A survey of crystals that contain chlorine: computed band gap and maximum zone-centre phonon frequency without LO shift

Gathered in the table are 8 crystals that contain chlorine, together with their band gap and maximum zone-centre phonon frequency without LO shift as calculated with SIESTA 5.4.2 using LDA.

```json
[
  {"crystal": "NaCl", "structure": "rock salt", "band gap (eV)": 5.163, "max. phonon at Γ, no LO shift (cm⁻¹)": 194.75},
  {"crystal": "KAg2Cl3", "structure": "Immm", "band gap (eV)": 1.605, "max. phonon at Γ, no LO shift (cm⁻¹)": 264.02},
  {"crystal": "LiCl", "structure": "rock salt", "band gap (eV)": 6.730, "max. phonon at Γ, no LO shift (cm⁻¹)": 265.07},
  {"crystal": "PbClF", "structure": "P4/nmm", "band gap (eV)": 3.220, "max. phonon at Γ, no LO shift (cm⁻¹)": 307.00},
  {"crystal": "Pb2NCl", "structure": "P-4m2", "band gap (eV)": 0.000, "max. phonon at Γ, no LO shift (cm⁻¹)": 402.30},
  {"crystal": "Sn2NCl", "structure": "P-4m2", "band gap (eV)": 0.000, "max. phonon at Γ, no LO shift (cm⁻¹)": 449.25},
  {"crystal": "Zr2BrN2Cl", "structure": "R3m", "band gap (eV)": 1.496, "max. phonon at Γ, no LO shift (cm⁻¹)": 620.20},
  {"crystal": "Ni2NCl", "structure": "P-4m2", "band gap (eV)": 0.000, "max. phonon at Γ, no LO shift (cm⁻¹)": 775.75}
]
```

Averaged over the 4 crystals that contain nitrogen, the band gap is 0.374 eV, while the other crystals average 4.179 eV. Taken together, the entries show the maximum zone-centre phonon frequency without LO shift falling as the band gap grows in most cases, so that a larger band gap mostly goes with a lower maximum zone-centre phonon frequency without LO shift. A counterexample is provided by Zr2BrN2Cl, whose band gap is larger than that of Pb2NCl (1.496 eV against 0.000 eV) while its maximum zone-centre phonon frequency without LO shift is higher (620.20 cm⁻¹ against 402.30 cm⁻¹).